The maximum gap near the Fermi level, distance to the site's neighbours and substitution energy given here for 10 chlorine-doped crystals came from PBE calculations run in the unnamed code.

```json
[
  {"crystal": "YTaO4", "crystal structure": "P2/c", "defect": "Cl-doped, cell of 24 atoms", "max. gap near the Fermi level (eV)": 3.46, "mean distance to neighbours (Å)": 2.569, "substitution energy (eV)": 5.161},
  {"crystal": "SrHBr", "crystal structure": "P4/nmm", "defect": "Cl-doped, cell of 48 atoms", "max. gap near the Fermi level (eV)": 3.85, "mean distance to neighbours (Å)": 3.227, "substitution energy (eV)": -0.391},
  {"crystal": "Mg4ZnO5", "crystal structure": "R-3m", "defect": "Cl-doped, cell of 40 atoms", "max. gap near the Fermi level (eV)": 2.58, "mean distance to neighbours (Å)": 2.412, "substitution energy (eV)": 5.327},
  {"crystal": "SrSnO3", "crystal structure": "Imma", "defect": "Cl-doped, cell of 40 atoms", "max. gap near the Fermi level (eV)": 1.25, "mean distance to neighbours (Å)": 2.507, "substitution energy (eV)": 2.891},
  {"crystal": "MnO", "crystal structure": "R-3m", "defect": "Cl-doped, cell of 28 atoms", "max. gap near the Fermi level (eV)": 0.85, "mean distance to neighbours (Å)": 2.523, "substitution energy (eV)": 3.383},
  {"crystal": "Ta2O5", "crystal structure": "Cmmm", "defect": "Cl-doped, cell of 28 atoms", "max. gap near the Fermi level (eV)": 2.43, "mean distance to neighbours (Å)": 2.483, "substitution energy (eV)": 3.474},
  {"crystal": "BaTiO3", "crystal structure": "Cmm2", "defect": "Cl-doped, +2.4% biaxial strain in the (110) plane, cell of 30 atoms", "max. gap near the Fermi level (eV)": 2.04, "mean distance to neighbours (Å)": 2.414, "substitution energy (eV)": 3.041},
  {"crystal": "KNbO3", "crystal structure": "P4mm", "defect": "Cl-doped, cell of 40 atoms", "max. gap near the Fermi level (eV)": 1.70, "mean distance to neighbours (Å)": 2.614, "substitution energy (eV)": 2.391},
  {"crystal": "Zr3Hf2S10", "crystal structure": "–", "defect": "Cl-doped, sheet, cell of 30 atoms", "max. gap near the Fermi level (eV)": 1.27, "mean distance to neighbours (Å)": 2.726, "substitution energy (eV)": -0.303},
  {"crystal": "PbSe", "crystal structure": "rock salt", "defect": "Cl-doped, cell of 32 atoms", "max. gap near the Fermi level (eV)": 0.23, "mean distance to neighbours (Å)": 3.208, "substitution energy (eV)": -0.257}
]
```

At the two ends of the range of distance to the site's neighbours stood Cl-doped SrHBr with 3.227 Å and Cl-doped Mg4ZnO5 with 2.412 Å. Where the distance to the site's neighbours was larger, the substitution energy was mostly lower.

An example that did not follow was Cl-doped YTaO4 against Cl-doped BaTiO3. The distance to the site's neighbours was 2.569 Å for Cl-doped YTaO4 and 2.414 Å for Cl-doped BaTiO3, yet the substitution energy of Cl-doped YTaO4 (5.161 eV) was higher than that of Cl-doped BaTiO3 (3.041 eV). The 7 crystals that contain oxygen had a mean distance to the site's neighbours of 2.503 Å, the others one of 3.054 Å.